Results for crystals that contain magnesium: maximum atomic spin moments

Calculations with r2SCAN+rVV10 in VASP 6.6.1 were made for 13 crystals that contain magnesium, and the maximum atomic spin moments obtained from them are listed below. Before these calculations, the structures had been relaxed with a different method, PBE. No calculation was needed for the mean atomic mass, which was obtained from the formula of each crystal.

| crystal | structure | max. spin moment of an atom (μB) | mean atomic mass (u) |
|---|---|---|---|
| CeMgBiSb | P4/nmm | 1.2 | 123.79 |
| Mg7MnAs4 | P-42m | 3.8 | 43.73 |
| MgVPCl | P4/mmm | 2.6 | 35.42 |
| MgRuO3 | Pnma | 1.5 | 34.67 |
| MgRuO3 | C2/c | 1.8 | 34.67 |
| MgFe2B2 | I4/mmm | 1.7 | 31.52 |
| MgNi2O4 | spinel | 1.0 | 29.38 |
| MgCoO2 | Cm | 2.6 | 28.81 |
| Mg7Mn | Fm-3m | 4.2 | 28.13 |
| Mg7V | Fm-3m | 2.8 | 27.63 |
| Mg7Ti | Fm-3m | 1.5 | 27.25 |
| MgFeO3 | R-3 | 1.8 | 25.63 |
| Mg7CuO8 | P2/m | 0.7 | 22.60 |

Between the maximum atomic spin moment and the mean atomic mass, no clear relation could be made out for these crystals.